The table lists change in volume per atom, density of states near the Fermi level and distance to the site's neighbours for 7 magnesium-doped crystals that contain indium, calculated with PBE in the unnamed plane-wave code.

```
crystal     crystal structure                      defect  change in volume (%)  DOS within 0.4 eV of the Fermi level (states/eV per atom)  mean distance to neighbours (Å)
InAg3O2                  R-3m  Mg-doped, cell of 24 atoms                  -2.4                                                        0.2                           1.8907
Al2In6AsN7                 Cm  Mg-doped, cell of 32 atoms                  -1.4                                                        0.0                           2.1218
InCoCuSb               Pmn2_1  Mg-doped, cell of 32 atoms                  -0.3                                                        0.6                           2.6919
Ga4In2Sb5P                 Pm  Mg-doped, cell of 24 atoms                  -0.9                                                        0.2                           2.7549
In4CuAg                  I422  Mg-doped, cell of 24 atoms                   1.0                                                        0.4                           2.9386
InAg6Sn                  Pmm2  Mg-doped, cell of 32 atoms                  -1.2                                                        0.3                           3.0270
In                        hcp  Mg-doped, cell of 36 atoms                  -0.7                                                        0.5                           3.3542
```

The highest density of states near the Fermi level belongs to Mg-doped InCoCuSb, at 0.6 states/eV per atom, and the lowest density of states near the Fermi level to Mg-doped Al2In6AsN7, at 0.0 states/eV per atom. Sorting by change in volume per atom roughly sorts by density of states near the Fermi level as well, with higher densities of states near the Fermi level mostly among crystals of larger change in volume per atom. The tendency fails for Mg-doped Al2In6AsN7 compared with Mg-doped InAg3O2. Its change in volume per atom is larger (-1.4 % against -2.4 %), but its density of states near the Fermi level is lower (0.0 states/eV per atom against 0.2 states/eV per atom).